Table of work function and density of states near the Fermi level for films with (001) faces

We calculated the work function and density of states near the Fermi level of 14 films with (001) faces. The method was LDA, and the program was Quantum ESPRESSO 7.5. The results are in the table. Before these calculations, the structures were relaxed with PBEsol.

| crystal | crystal structure | film | work function (eV) | DOS within 0.2 eV of the Fermi level (states/eV per atom) |
|---|---|---|---|---|
| AgAuCl2(001) | – | 11 Å, Au at the surface | 5.64 | 0.15 |
| NiS(001) | rock salt | 18.6 Å | 5.41 | 0.76 |
| FeB(001) | Cmcm | 4.4 Å | 5.33 | 0.88 |
| VNi2(001) | Immm | 15.0 Å | 5.23 | 1.08 |
| AlAu2(001) | I4/mmm | 8.7 Å | 5.09 | 0.34 |
| NiSi(001) | – | 11 Å, Ni at the surface | 4.65 | 0.38 |
| HfC(001) | – | 14 Å, Hf at the surface | 4.43 | 0.13 |
| OsO2(001) | rutile | 8.0 Å | 4.42 | 0.46 |
| Al(001) | – | 12 Å, Al at the surface | 4.40 | 0.44 |
| TiCu(001) | P4/nmm | 5.8 Å | 4.33 | 2.26 |
| HfNi(001) | – | 8 Å, Hf at the surface | 4.30 | 0.85 |
| ZrC(001) | – | 9 Å, Zr at the surface | 4.26 | 0.16 |
| LaNiBN(001) | P4/nmm | 22.1 Å | 2.53 | 0.48 |
| LaYS2(001) | – | 11 Å, La at the surface | 2.34 | 0.48 |

Density of states near the Fermi level and work function showed no clear relation in this table.